### Maximum atomic spin moments of crystals that contain nickel

GPAW calculations with revPBE give the maximum atomic spin moments of the 13 crystals that contain nickel listed here. All crystal structures had been relaxed with PBEsol prior to these calculations. Mean atomic masses are taken from the formulas rather than computed.

| crystal | structure | mean atomic mass (u) | max. spin moment of an atom (μB) |
|---|---|---|---|
| Co2NiPt3 | Cmmm | 126.97 | 1.9 |
| MnFeNi3Pt3 | Pmm2 | 109.01 | 3.5 |
| MnNi2Sn | Heusler | 72.76 | 3.4 |
| Fe2Co3Ni3 | P-4m2 | 58.07 | 2.7 |
| MnCoNi2 | Pmmm | 57.81 | 2.8 |
| MnNi3 | Cu3Au type | 57.75 | 3.0 |
| Fe3Co2Ni | Cmmm | 57.35 | 2.7 |
| Fe2CoNi | P4/mmm | 57.33 | 2.7 |
| Ni2SeO | P4/mmm | 53.09 | 0.9 |
| Co3NiB2 | Fmm2 | 42.85 | 0.8 |
| Al4NiPdO8 | F-43m | 28.65 | 1.5 |
| Al2NiO4 | spinel | 25.24 | 1.6 |
| FeNiB8 | C2/m | 20.10 | 0.4 |

The maximum atomic spin moment is largest for MnFeNi3Pt3, at 3.5 μB, and smallest for FeNiB8, at 0.4 μB. Crystals with a larger maximum atomic spin moment mostly have a higher mean atomic mass as well. Compared with Co2NiPt3, MnNi3 has a larger maximum atomic spin moment, 3.0 μB against 1.9 μB, but a lower mean atomic mass, 57.75 u against 126.97 u. A mean maximum atomic spin moment of 3.2 μB holds for the 4 crystals that contain manganese, compared with 1.7 μB for the others.